Here we look at 14 crystals of space group R3m that contain fluorine. Their density, lattice parameter a and band gap were calculated with PBE+D3(BJ) in VASP 6.6.1 and are given in the table.

```
crystal   density (g/cm³)   a (Å)  band gap (eV)
InCuNF              6.758  3.3704          0.000
ScAuH2F2            5.765  3.3034          0.000
ErAuH2F2            7.629  3.4625          0.000
NbSbF               6.863  3.0490          0.000
InAuNF              9.311  3.3414          0.000
LuAgNF              8.771  3.4406          0.578
AgAsNF              6.640  3.0537          0.816
YAgI2F2             5.094  4.2165          0.949
MoAsF               6.567  3.0345          1.068
LuAgH2F2            6.358  3.5362          1.979
LiScH2F2            2.454  3.5595          2.952
LiYH2F2             3.073  3.7912          3.478
NaLuH2F2            5.136  3.7476          4.230
H6CNF               1.137  4.3883          6.174
```

Crystals with a larger band gap mostly have a lower density. The tendency does not hold everywhere. Compare LuAgNF and InCuNF: the band gap is 0.578 eV for LuAgNF and 0.000 eV for InCuNF, while the density is 8.771 g/cm³ for LuAgNF and 6.758 g/cm³ for InCuNF, so the density of LuAgNF is higher. Taking only the 7 crystals that contain hydrogen, we get a mean band gap of 2.688 eV. The other crystals give 0.487 eV.